### Exercise: comparing minimum optical phonon frequency and transverse speed of sound across crystals of three elements

The values in the table are not measured but calculated: minimum optical phonon frequency and transverse speed of sound for 10 crystals of three elements, obtained with PET-OMAD-S+D3(BJ) in UPET.

```
crystal   structure  min. optical phonon at Γ (cm⁻¹)  transverse speed of sound (km/s)
ZnCd3Se4         Cm                             30.1                             1.641
MgZnSe2      P6_3mc                             31.0                             2.030
Zn4Te3Se       Pmm2                             45.8                             2.035
NaLi2As     Heusler                            177.9                             3.227
Al4As3P        Amm2                             62.7                             3.264
ZrSiC2          R3m                            138.3                             3.449
GaAlP2          R3m                             81.5                             3.625
Si5PbC6        P31m                            157.4                             5.391
YSc4N5         Immm                            167.8                             5.736
Si5SnC6        P31m                            189.9                             6.155
```

In this set, no crystal has a minimum optical phonon frequency above that of Si5SnC6 (189.9 cm⁻¹), and none has one below that of ZnCd3Se4 (30.1 cm⁻¹). On the whole, a higher transverse speed of sound goes with a higher minimum optical phonon frequency in this table. Not every pair follows this. Although GaAlP2 has a higher transverse speed of sound than NaLi2As (3.625 km/s against 3.227 km/s), its minimum optical phonon frequency is lower (81.5 cm⁻¹ against 177.9 cm⁻¹). Look at NaLi2As (transverse speed of sound 3.227 km/s, minimum optical phonon frequency 177.9 cm⁻¹) and Al4As3P (transverse speed of sound 3.264 km/s, minimum optical phonon frequency 62.7 cm⁻¹): close in the one, clearly apart in the other. If we separate the 3 crystals that contain selenium from the rest, the mean minimum optical phonon frequency is 35.6 cm⁻¹ for the first group and 139.4 cm⁻¹ for the second.